Calculations with r2SCAN, run in VASP 6.6.1, supplied the lattice parameters c of the 10 crystals of space group Aem2 that contain tin collected in the table below. One column stands apart: the mean atomic mass is read off the formula, not obtained from the calculations.

| crystal | mean atomic mass (u) | c (Å) |
|---|---|---|
| CuAgHgSnSe4 | 101 | 12.317 |
| CdCu2SnTeSe3 | 90 | 11.696 |
| MgZnSn2As4 | 78 | 11.943 |
| Cu2ZnSnS4 | 55 | 10.781 |
| GaSn | 94 | 8.150 |
| CdSnAs2 | 95 | 12.130 |
| ZnBeGeSnP4 | 49 | 10.902 |
| CdAg2SnSe2S2 | 84 | 11.888 |
| Cu2HgSnTe4 | 120 | 12.507 |
| ZnCuAgSnTe4 | 108 | 12.396 |

The largest lattice parameter c in the table belongs to Cu2HgSnTe4, at 12.507 Å, while GaSn sits at the other end with 8.150 Å. As a rule, crystals with a larger lattice parameter c here also have a higher mean atomic mass, though the pattern is not without exceptions. The trend does not always hold. MgZnSn2As4 has a larger lattice parameter c than GaSn (11.943 Å against 8.150 Å), yet its mean atomic mass is lower: 78 u compared with 94 u.